**Results for crystals of four elements: minimum direct gap and minimum optical phonon frequency**

For 12 crystals of four elements, the table gives the minimum direct gap and minimum optical phonon frequency as we calculate them with PBEsol, using GPAW 26.7.0.

```
crystal	minimum direct gap (eV)	min. optical phonon at Γ (cm⁻¹)
Mg2ZrHfO6 (P4/mmm)	1.11	-255.45
TaPbNO2 (P4/mmm)	0.50	-240.93
Na2TeBr3Cl3 (R3m)	2.36	-56.26
SrAg4Se2I2 (P4/mmm)	0.93	-47.81
Pb4TeSe2S (C2/m)	0.26	30.66
K2Be2BiAs (P-6m2)	0.24	46.30
GeSn2Te2S (P3m1)	0.18	55.20
GeSnTeS (R3m)	0.19	72.19
K2Be2AsP (P-6m2)	0.98	74.08
Mg2InCuS4 (I-42m)	1.14	80.09
Mg2ScCuS4 (I-42m)	2.18	84.52
Mg2AlCuS4 (I-42m)	2.04	87.02
```

The minimum optical phonon frequency does not follow the minimum direct gap in any clear way in this set.

Negative values in the phonon table stand for imaginary frequencies. They tell us that this form of the structure is not stable.